The table lists the minimum optical phonon frequency and effective electron mass of 14 crystals that contain lanthanum, calculated with r2SCAN in the unnamed plane-wave code.

```
crystal,structure,min. optical phonon at Γ (cm⁻¹),electron mass (mₑ)
LaYV2O8,I-4,117.56,2.1
LaCuO2,R-3m,114.77,0.7
LaScO3,P-6m2,104.48,0.6
Ba2LaNbO6,C2/m,64.33,0.8
LaH2F,P6/mmm,60.95,1.6
La2ZnSiO6,R-3,55.73,1.3
La2SiGeO7,Cm,54.77,0.5
La2AlInO6,R-3,46.98,1.0
LaScSe3,Pnma,39.05,0.9
LaNbSe4,I4_1/a,35.27,1.5
LaAlO3,R-3c,32.11,0.7
LaYAl2O6,R32,-82.57,1.2
La2Ti2O7,Fd-3m,-96.55,0.9
LaYSc2O6,P4/mmm,-206.01,0.6
```

No clear relation between minimum optical phonon frequency and effective electron mass is apparent in this set. Mean effective electron mass: 0.7 mₑ for the 3 crystals that contain scandium, 1.1 mₑ for the rest.

Phonon frequencies with a negative sign correspond to imaginary modes and mark the structure as unstable in its present form.